# Values of volume per atom and formation energy for crystals of space group R-3m

Calculations with PBE+D3, performed in CP2K, provide the volume per atom and formation energy of the 16 crystals of space group R-3m shown below.

```
crystal    volume per atom (Å³)  formation energy (eV/atom)
Au4C3                      14.6                       1.606
AlCd                       19.3                       0.109
LiCu                       11.8                      -0.090
LiAgH2                     10.3                      -0.110
GaAuTe2                    24.4                      -0.147
MgIn2N2                    14.9                      -0.232
Bi2Te3                     34.9                      -0.260
Sb2S3                      24.4                      -0.284
CdI2                       36.9                      -0.844
CdBr2                      29.6                      -1.058
NaAgBr2                    25.4                      -1.144
CdCl2                      25.4                      -1.181
AlAuO2                     11.1                      -1.667
LaAgO2                     19.7                      -2.216
LaCuO2                     18.3                      -2.229
Ba2HgB2O6                  14.7                      -2.268
```

Among these crystals, CdI2 shows the largest volume per atom (36.9 Å³), while LiAgH2 shows the smallest (10.3 Å³). For the crystals listed, the formation energy varies without any clear dependence on the volume per atom. For the 4 crystals that contain cadmium, the mean volume per atom comes to 27.8 Å³, whereas the other crystals average 18.7 Å³.